Calculations with PBEsol in GPAW gave the formation energy and density of states near the Fermi level of 10 crystals that contain copper, which the table reports. The mean atomic mass is taken from the formula, not calculated. Some of these crystals exist only on paper. Calculations like these do not show which of them can be made.

```
crystal,formation energy (eV/atom),DOS within 0.2 eV of the Fermi level (states/eV per atom),mean atomic mass (u)
NiCuAuSn (F-43m),0.05,0.467,109.5
NiCu2Sn (Pmmn),-0.10,0.405,76.1
LaCu2Ge2 (I4/mmm),-0.60,0.280,82.3
Cu5AgPtRu (Pmm2),0.12,0.546,90.2
Ca2CuO3 (Immm),-2.23,0.116,31.9
Ni2CuSn (Pmm2),-0.16,0.572,74.9
Cu2AgPt (P4/mmm),-0.05,0.288,107.5
CdCuGe (Ima2),0.07,0.323,82.9
LaYCuS4 (I4mm),-1.55,0.156,59.9
Cd4CuAs3 (P-6m2),0.13,0.321,92.2
```

Ordering the crystals by formation energy shows that the mean atomic mass is generally higher where the formation energy is higher. The tendency does not hold for Cu5AgPtRu compared with NiCuAuSn. Although the formation energy of Cu5AgPtRu is higher, at 0.12 eV/atom against 0.05 eV/atom, its mean atomic mass of 90.2 u is lower than the 109.5 u of NiCuAuSn. Cd4CuAs3 shows the highest formation energy in the table, 0.13 eV/atom. The lowest formation energy, -2.23 eV/atom, belongs to Ca2CuO3.